Below are 8 crystals that contain gold with their density, Poisson's ratio, Debye temperature and Young's modulus. Every value comes from a MACE-MPA-0 calculation in MACE 0.3.16.

```
crystal          structure  density (g/cm³)  Poisson's ratio  elastic Debye temperature (K)  Young's modulus (GPa)
Ca6AuSiN2            Fm-3m            3.636           0.2420                          360.8                  86.03
Cr4AlAuS8            F-43m            4.420           0.3367                          343.3                  87.17
NdAlAu            P6_3/mmc            8.959           0.2989                          225.2                  85.73
GdAuSn        half-Heusler           10.046           0.3163                          213.8                  95.69
CuAu5Sn6              C2/m           10.531           0.3945                          148.4                  46.30
Ni4Ag2Au3Sn3         P-3m1           11.798           0.4280                          159.3                  48.20
LuAu             CsCl type           14.021           0.3005                          211.8                 116.21
ScZnAu6               C2/m           15.070           0.4276                          140.0                  50.26
```

The density ranges from 3.636 g/cm³ for Ca6AuSiN2 to 15.070 g/cm³ for ScZnAu6. In general, the density is lower where the Debye temperature is higher, though not in every case. LuAu and CuAu5Sn6 go against the tendency. With 211.8 K against 148.4 K, the Debye temperature of LuAu is higher, while its density, 14.021 g/cm³, is higher than that of CuAu5Sn6, 10.531 g/cm³.